**Table: formation energy, density and mean nearest-neighbour distance for crystals of space group R-3m**

For 6 crystals of space group R-3m we calculated the formation energy, density and mean nearest-neighbour distance with SevenNet-l3i5 in SevenNet 0.13.0, and the results are in the table below.

\begin{tabular}{lrrr}
\hline
crystal & formation energy (eV/atom) & density (g/cm³) & mean nearest-neighbour distance (Å) \\
\hline
Hf5SiN8 & -1.46 & 9.839 & 2.03 \\
TiTaC2 & -0.82 & 9.774 & 2.20 \\
SnPbSe2 & -0.50 & 6.941 & 3.06 \\
Sn2TeSe & -0.36 & 6.106 & 3.10 \\
Ni2Cu3Rh3 & 0.10 & 10.076 & 2.49 \\
GaInN2 & 0.20 & 7.723 & 2.22 \\
\hline
\end{tabular}

There is a rough trend that the density is lower where the mean nearest-neighbour distance is larger. Ni2Cu3Rh3 and TiTaC2 do not follow this. The mean nearest-neighbour distance of Ni2Cu3Rh3 is larger (2.49 Å versus 2.20 Å), but its density of 10.076 g/cm³ is higher than the 9.774 g/cm³ of TiTaC2. Ni2Cu3Rh3 comes out with the highest density, at 10.076 g/cm³, while Sn2TeSe has the lowest density, at 6.106 g/cm³.